For 12 crystals of space group Fd-3m, the density, mean nearest-neighbour distance and formation energy were calculated with PBEsol using VASP, and the results are given below.

| crystal | density (g/cm³) | mean nearest-neighbour distance (Å) | formation energy (eV/atom) |
|---|---|---|---|
| CoRh | 10.96 | 2.5885 | 0.084 |
| Hg2Re2O7 | 10.56 | 2.0195 | -1.127 |
| CdAg | 10.04 | 2.8713 | -0.035 |
| CoCu | 9.36 | 2.4862 | 0.137 |
| Os2Sb2O7 | 9.34 | 2.0465 | -1.111 |
| Os2As2O7 | 8.75 | 2.0095 | -0.928 |
| Cd2Re2O7 | 8.71 | 2.0135 | -1.368 |
| Zn2Re2O7 | 8.04 | 1.9899 | -1.306 |
| La2AsN | 6.69 | 2.7711 | -1.333 |
| Ca2Ta2O7 | 6.50 | 2.0508 | -3.130 |
| LiSbTe2 | 5.83 | 2.9932 | -0.446 |
| Mn3O4 | 5.18 | 1.9872 | -1.609 |

The highest formation energy in the table belongs to CoCu (0.137 eV/atom), the lowest to Ca2Ta2O7 (-3.130 eV/atom). The formation energy generally follows the density: a higher density mostly comes with a higher formation energy.

Compare Cd2Re2O7 and LiSbTe2: the density is 8.71 g/cm³ for Cd2Re2O7 and 5.83 g/cm³ for LiSbTe2, yet the formation energy of Cd2Re2O7, -1.368 eV/atom, is lower than that of LiSbTe2, -0.446 eV/atom. The mean formation energy is -1.511 eV/atom among the 7 crystals that contain oxygen and -0.319 eV/atom among the others.